This table holds volume per atom, band gap and effective electron mass for 15 crystals that contain sodium. The values come from PBEsol calculations in VASP. No calculation enters the mean atomic mass, which follows from the formula.

```
crystal            mean atomic mass (u)  volume per atom (Å³)  band gap (eV)  electron mass (mₑ)
NaGaSi2O6 (C2/c)                  24.49                10.569          4.377                0.41
Na2HCl (R-3m)                     20.61                18.297          3.879                0.52
NaLi3H4 (Pm-3m)                    5.98                 9.584          3.254                0.36
CsNaH2O2 (Pm)                     31.65                17.971          2.533                0.49
Na2ScInF6 (Fm-3m)                 31.97                17.947          2.408                0.78
Na2GeS3 (Cmc2_1)                  35.80                24.758          2.368                0.42
RbNaS (P4/nmm)                    46.84                27.235          2.342                0.27
K3Na3Sb2O8 (P2)                   34.86                14.813          2.034                0.39
KNaLi2Te2 (Pmma)                  55.19                26.943          1.999                0.24
NaAlO2 (P6_3/mmc)                 20.49                11.204          1.784                0.35
NaLiTa2S6 (Amm2)                  58.42                28.734          1.271                0.73
Na2TaNO6 (R32)                    33.69                14.418          1.247                2.00
NaSr2BrO6 (Fm-3m)                 37.41                12.405          1.002                0.48
NaLa2FeO6 (R-3)                   45.26                12.103          0.724                1.36
NaLaMg4Sb4 (P2/m)                 74.62                28.532          0.493                0.31
```

- The largest band gap belongs to NaGaSi2O6, the smallest to NaLaMg4Sb4.
- Where the mean atomic mass is higher, the band gap is mostly smaller.
- RbNaS runs against this: its mean atomic mass is higher than that of Na2TaNO6 (46.84 u against 33.69 u), but its band gap is larger (2.342 eV against 1.247 eV).
- The band gap averages 3.222 eV over the 3 crystals that contain hydrogen and 1.837 eV over all others.
- Na2HCl (20.61 u) and NaAlO2 (20.49 u) nearly match in mean atomic mass. In band gap they differ clearly, 3.879 eV against 1.784 eV.

With PBEsol, calculated band gaps tend to fall short of measured ones. That a crystal appears here does not mean it can be made. Some exist only on paper, and these calculations do not decide the question.